The table lists the change in volume per atom, distance to the site's neighbours and maximum atomic spin moment of 15 point defects in crystals that contain cadmium, calculated with PBEsol in Quantum ESPRESSO 7.5.

```
crystal    crystal structure                      defect  change in volume (%)  mean distance to neighbours (Å)  max. spin moment of an atom (μB)
ZnCdSiO4          I2_12_12_1   N-doped, cell of 28 atoms                   0.8                             1.74                               0.5
CdSeO3                  Pnma                      25% Sb                   1.1                             1.94                               0.1
Zn3CdO4                 Amm2                    16.7% Cu                  -0.3                             2.00                               0.6
CdCoO2                  R-3m                    14.3% Ga                  -0.5                             2.02                               2.4
ZnIn4CdO8              F-43m   N-doped, cell of 28 atoms                   0.3                             2.16                               0.5
ZnCdO2                   R3m  Ag-doped, cell of 28 atoms                  -0.8                             2.19                               0.3
CsCdF3      cubic perovskite                     4.17% O                   0.0                             2.21                               0.8
MgCd3O4                 Amm2  Ag-doped, cell of 32 atoms                   0.5                             2.22                               0.3
Cr2CdS4               spinel                      25% Co                  -3.1                             2.28                               2.6
Zn2CdCuO4               P3m1                       25% F                   3.9                             2.29                               0.0
Zn2CdO3                   R3   P-doped, cell of 24 atoms                   4.7                             2.32                               0.3
MgZn2CdO4                 Pm   P-doped, cell of 32 atoms                   2.3                             2.42                               0.2
Cd2SeS                 P-4m2                    6.25% Mn                  -1.1                             2.44                               4.0
MgZnCdO3                P3m1   P-doped, cell of 36 atoms                   2.5                             2.46                               0.3
Cd4Te3Se                 R3m                       25% V                  -4.0                             2.68                               2.4
```

- The maximum atomic spin moment is largest for Cd2SeS with 6.25% Mn, at 4.0 μB, and smallest for Zn2CdCuO4 with 25% F, at 0.0 μB.
- Where the maximum atomic spin moment is larger, the change in volume per atom is mostly smaller.
- Contrary to this tendency, the change in volume per atom of P-doped Zn2CdO3 (4.7 %) is larger than that of CdSeO3 with 25% Sb (1.1 %), even though the maximum atomic spin moment of P-doped Zn2CdO3 (0.3 μB) is larger than that of CdSeO3 with 25% Sb (0.1 μB).
- Another exception concerns N-doped ZnCdSiO4 and Ag-doped ZnCdO2. The maximum atomic spin moment of N-doped ZnCdSiO4, 0.5 μB, is larger than that of Ag-doped ZnCdO2, 0.3 μB, yet the change in volume per atom of N-doped ZnCdSiO4, 0.8 %, is larger than that of Ag-doped ZnCdO2, -0.8 %.
- The 11 crystals in the table that contain oxygen differ in mean maximum atomic spin moment from the others: 0.5 μB compared with 2.5 μB.